### Shear modulus and Poisson's ratio for a set of crystals that contain nitrogen

The table below gives the shear modulus and Poisson's ratio of 11 crystals that contain nitrogen. All values were calculated with GFN1-xTB in tblite.

```
crystal          shear modulus (GPa)  Poisson's ratio
B4P3N (Cm)                       138            0.203
HfSi5N8 (Pm)                      55            0.349
Ti3CN2 (C2/c)                    118            0.294
HfTi5N6 (P2/m)                   110            0.289
B3PN2 (I-4m2)                    231            0.173
ZrSi5N8 (Pm)                      52            0.346
Al4As3N (Pmm2)                    30            0.309
Si5SnN8 (I-4)                     73            0.323
Ti3CN2 (Cmcm)                    119            0.292
Ga3SbN4 (Pm)                      35            0.353
Al2In3P4N (R3m)                   27            0.325
```

The highest Poisson's ratio in the table belongs to Ga3SbN4, at 0.353. The lowest belongs to B3PN2, at 0.173. In most cases, the crystals with a higher shear modulus are those with a lower Poisson's ratio. One exception is HfSi5N8. Its shear modulus is higher than that of Al4As3N (55 GPa against 30 GPa), and still its Poisson's ratio, at 0.349, is higher than that of Al4As3N, at 0.309.